## Data on longitudinal speed of sound, Poisson's ratio, volume per atom and lattice parameter c for crystals of space group P2/m that contain aluminium

Calculations with SevenNet-0 in SevenNet supplied the longitudinal speed of sound, Poisson's ratio, volume per atom and lattice parameter c shown here for 7 crystals of space group P2/m that contain aluminium.

| crystal | longitudinal speed of sound (km/s) | Poisson's ratio | volume per atom (Å³) | c (Å) |
|---|---|---|---|---|
| Al3Co2CuRu2 | 5.61 | 0.3309 | 12.7 | 6.5128 |
| Al3Cu5 | 5.25 | 0.3834 | 12.8 | 7.6152 |
| Mn3Al6NiCu2 | 5.48 | 0.3295 | 12.9 | 8.5212 |
| Al5CoCu3 | 5.16 | 0.3572 | 15.5 | 6.9589 |
| Al2WMo3 | 4.92 | 0.4521 | 15.8 | 7.6329 |
| Ca4Li5Al3 | 5.20 | 0.2984 | 24.3 | 8.4095 |
| Ca4Li7Al | 5.15 | 0.3090 | 26.5 | 8.6001 |

Values of longitudinal speed of sound range from 4.92 km/s for Al2WMo3 up to 5.61 km/s for Al3Co2CuRu2. Sorting by longitudinal speed of sound shows a tendency: the higher the longitudinal speed of sound, the smaller the volume per atom, with some departures. For Mn3Al6NiCu2 (longitudinal speed of sound 5.48 km/s, volume per atom 12.9 Å³) and Al3Cu5 (longitudinal speed of sound 5.25 km/s, volume per atom 12.8 Å³), the tendency fails: the higher longitudinal speed of sound belongs to Mn3Al6NiCu2, yet its volume per atom is larger. Similar longitudinal speed of sound need not mean similar volume per atom: Al5CoCu3 (5.16 km/s, 15.5 Å³) and Ca4Li7Al (5.15 km/s, 26.5 Å³) show this.